### Exercise: estimated Vickers hardness, volume per atom, bulk modulus and longitudinal speed of sound for a set of crystals of space group Imm2

The table below listed the estimated Vickers hardness, volume per atom, bulk modulus and longitudinal speed of sound of 13 crystals of space group Imm2, all calculated with MACE-MPA-0 in MACE.

| crystal | estimated Vickers hardness (GPa) | volume per atom (Å³) | bulk modulus (GPa) | longitudinal speed of sound (km/s) |
|---|---|---|---|---|
| GaIn2AsN2 | 5 | 18.0 | 90.9 | 4.68 |
| Si5Ge4C | 5 | 19.2 | 70.7 | 5.54 |
| Al4GaP5 | 7 | 20.7 | 92.5 | 7.52 |
| Ga7AsP6 | 6 | 21.2 | 79.5 | 5.69 |
| Ga3AsP2 | 6 | 21.7 | 78.3 | 5.53 |
| Si5Sn | 6 | 22.8 | 80.2 | 6.48 |
| Al3In2As3P2 | 5 | 24.3 | 75.1 | 5.40 |
| AlIn4AsP4 | 5 | 25.9 | 69.8 | 5.00 |
| Al2In3As5 | 4 | 26.9 | 61.4 | 4.47 |
| AlGa4Sb3As2 | 4 | 27.2 | 51.1 | 4.17 |
| In3AsP2 | 4 | 27.6 | 63.9 | 4.52 |
| Ga5Sb4As | 4 | 28.6 | 49.1 | 3.98 |
| Ga3In2Sb5 | 3 | 32.2 | 45.4 | 3.72 |

When the crystals were compared by bulk modulus and by estimated Vickers hardness, a higher bulk modulus was mostly matched by a higher estimated Vickers hardness. For GaIn2AsN2 compared with Ga3AsP2, the tendency was reversed. The bulk modulus was 90.9 GPa against 78.3 GPa, while the estimated Vickers hardness was 5 GPa against 6 GPa, so GaIn2AsN2 had the higher bulk modulus and still the lower estimated Vickers hardness. For GaIn2AsN2 and Al4GaP5, the bulk modulus hardly differed (90.9 GPa against 92.5 GPa), yet the estimated Vickers hardness was 5 GPa for the first and 7 GPa for the second.